Computed volume per atom and density of crystals that contain ruthenium

Tabulated are calculated volume per atom and density (PBEsol, VASP) for 7 crystals that contain ruthenium. Unlike the other columns, the mean atomic mass is fixed by the formula alone.

```
crystal     structure  mean atomic mass (u)  volume per atom (Å³)  density (g/cm³)
AlAgPtRu     P4_2/mmc                107.75                  14.6           12.232
FeRu             C2/m                 78.46                  11.7           11.154
CoNiRhRu           Pm                 80.40                  12.1           11.019
TaRuSn2O6        Pmm2                 61.54                  12.8            7.994
LaRu4As12        Im-3                 84.84                  18.1            7.801
Al5NiCuRu3         Pm                 56.04                  12.9            7.236
NbRuO4          I-4m2                 43.00                  11.7            6.080
```

A higher mean atomic mass tends to go with a higher density. Compared with FeRu, LaRu4As12 has a higher mean atomic mass, 84.84 u against 78.46 u, but a lower density, 7.801 g/cm³ against 11.154 g/cm³. The lower density of LaRu4As12 relative to FeRu, despite heavier atoms, follows from its larger volume per atom: 18.1 Å³ against 11.7 Å³. AlAgPtRu has the highest density (12.232 g/cm³), NbRuO4 the lowest (6.080 g/cm³). Whether every one of these crystals can be made is not shown by these calculations. Some exist only on paper.